All entries in the table below, the mean nearest-neighbour distance and work function of 9 films with (100) faces that contain antimony, are results of calculations with PBE performed in Quantum ESPRESSO 7.5.

| crystal | crystal structure | film | mean nearest-neighbour distance (Å) | work function (eV) |
|---|---|---|---|---|
| In2BiSb(100) | – | 10 Å, Sb at the surface | 3.11 | 4.03 |
| In6Sb2AsP2N(100) | – | 9 Å, N at the surface | 2.54 | 4.74 |
| InNi2Sb(100) | Pmn2_1 | 5.7 Å | 2.54 | 4.50 |
| W3SbP2(100) | – | 9 Å, Sb at the surface | 2.53 | 4.72 |
| Sr4Sb2O(100) | I4/mmm | 7.5 Å | 2.87 | 3.12 |
| MnCuSb(100) | – | 8 Å, Mn at the surface | 2.63 | 4.21 |
| Cu2Sb(100) | – | 8 Å, Cu at the surface | 2.56 | 4.66 |
| CuAuSb(100) | – | 8 Å, Au at the surface | 2.66 | 4.45 |
| LaPd2Sb2(100) | P4/nmm | 4.7 Å | 2.75 | 4.27 |

The work function and the mean nearest-neighbour distance broadly run against each other: where the work function is larger, the mean nearest-neighbour distance is usually smaller. Compare In2BiSb(100) with Sr4Sb2O(100). Although In2BiSb(100) has the larger work function (4.03 eV versus 3.12 eV), its mean nearest-neighbour distance of 3.11 Å is larger than that of Sr4Sb2O(100), which is 2.87 Å. Of the crystals in the table, In6Sb2AsP2N(100) has the largest work function, at 4.74 eV, and Sr4Sb2O(100) the smallest, at 3.12 eV.